### Calculated maximum zone-centre phonon frequency without LO shift and elastic constant C11 of crystals that contain boron

Listed here are the maximum zone-centre phonon frequency without LO shift and elastic constant C11 of 12 crystals that contain boron. Each value was computed with rev-vdW-DF2 in VASP.

```
crystal  structure  max. phonon at Γ, no LO shift (cm⁻¹)  C11 (GPa)
GaBN2        P-6m2                               1032.64        415
BN           P-6m2                               1344.56        889
BSb          P-6m2                                714.74        250
BP           P-6m2                                965.64        404
BN             R3m                               1341.50        892
B2SbN3    P6_3/mcm                               1150.46        571
B2PN         P-6m2                               1316.51        437
BAs          P-6m2                                823.47        336
B4PN3        P-6m2                               1646.10        611
BSbN2        P-3m1                                734.25        360
GaBAsN       P-6m2                                907.76        371
AlBAsN         R3m                                842.66        331
```

The elastic constant C11 ranges from 250 GPa for BSb to 892 GPa for BN (R3m). In general, the higher the elastic constant C11, the higher the maximum zone-centre phonon frequency without LO shift. Compare BN (R3m) and B4PN3. The elastic constant C11 is higher for BN (R3m) (892 GPa) than for B4PN3 (611 GPa). The maximum zone-centre phonon frequency without LO shift is lower for BN (R3m) (1341.50 cm⁻¹) than for B4PN3 (1646.10 cm⁻¹). BSbN2 and AlBAsN break the tendency too. BSbN2 has the higher elastic constant C11, 360 GPa against 331 GPa. Yet its maximum zone-centre phonon frequency without LO shift is lower: 734.25 cm⁻¹ against 842.66 cm⁻¹. Of these crystals, 9 contain nitrogen. Their mean elastic constant C11 is 542 GPa, against 330 GPa for the others.